**Table of longitudinal speed of sound and shear modulus for crystals of four elements**

The table lists 16 crystals of four elements together with their longitudinal speed of sound and shear modulus, as calculated with PET-OMat-S in UPET 0.3.1.

```json
[
  {"crystal": "TiTaNb5N7", "structure": "I4mm", "longitudinal speed of sound (km/s)": 7.154, "shear modulus (GPa)": 113},
  {"crystal": "HfTiVN3", "structure": "P-3m1", "longitudinal speed of sound (km/s)": 6.992, "shear modulus (GPa)": 136},
  {"crystal": "Al3CoNiRh", "structure": "P4mm", "longitudinal speed of sound (km/s)": 6.458, "shear modulus (GPa)": 82},
  {"crystal": "Al8Ni5Cu2Rh", "structure": "Cmmm", "longitudinal speed of sound (km/s)": 6.234, "shear modulus (GPa)": 65},
  {"crystal": "TaWMoP3", "structure": "R3", "longitudinal speed of sound (km/s)": 6.103, "shear modulus (GPa)": 130},
  {"crystal": "AlGaInP3", "structure": "Pmm2", "longitudinal speed of sound (km/s)": 5.821, "shear modulus (GPa)": 41},
  {"crystal": "LaNdAl2Si2", "structure": "Imm2", "longitudinal speed of sound (km/s)": 5.567, "shear modulus (GPa)": 53},
  {"crystal": "NiCu2Ir2Ru3", "structure": "C222", "longitudinal speed of sound (km/s)": 5.235, "shear modulus (GPa)": 101},
  {"crystal": "HfTa6NbSi8", "structure": "Amm2", "longitudinal speed of sound (km/s)": 4.942, "shear modulus (GPa)": 59},
  {"crystal": "Ta2CoCuSn2", "structure": "P3m1", "longitudinal speed of sound (km/s)": 4.127, "shear modulus (GPa)": 51},
  {"crystal": "Mn6PtIrN2", "structure": "P4/mmm", "longitudinal speed of sound (km/s)": 4.005, "shear modulus (GPa)": 59},
  {"crystal": "Y4MgScRh2", "structure": "R-3m", "longitudinal speed of sound (km/s)": 3.856, "shear modulus (GPa)": 16},
  {"crystal": "TiCdCu2Te4", "structure": "I-42m", "longitudinal speed of sound (km/s)": 3.362, "shear modulus (GPa)": 12},
  {"crystal": "FeRhBiAs", "structure": "P3m1", "longitudinal speed of sound (km/s)": 3.347, "shear modulus (GPa)": 29},
  {"crystal": "Pb6Te2SeS3", "structure": "P2/m", "longitudinal speed of sound (km/s)": 3.178, "shear modulus (GPa)": 23},
  {"crystal": "Ba2Mg4Pb3Sb", "structure": "P-4m2", "longitudinal speed of sound (km/s)": 3.078, "shear modulus (GPa)": 18}
]
```

At the top end of the longitudinal speed of sound column is TiTaNb5N7 (7.154 km/s), and at the bottom end is Ba2Mg4Pb3Sb (3.078 km/s). Where the shear modulus is higher, the longitudinal speed of sound is usually higher too. Mn6PtIrN2 and AlGaInP3 go against this. The shear modulus of Mn6PtIrN2 is higher (59 GPa versus 41 GPa), but its longitudinal speed of sound, 4.005 km/s, is lower than the 5.821 km/s of AlGaInP3.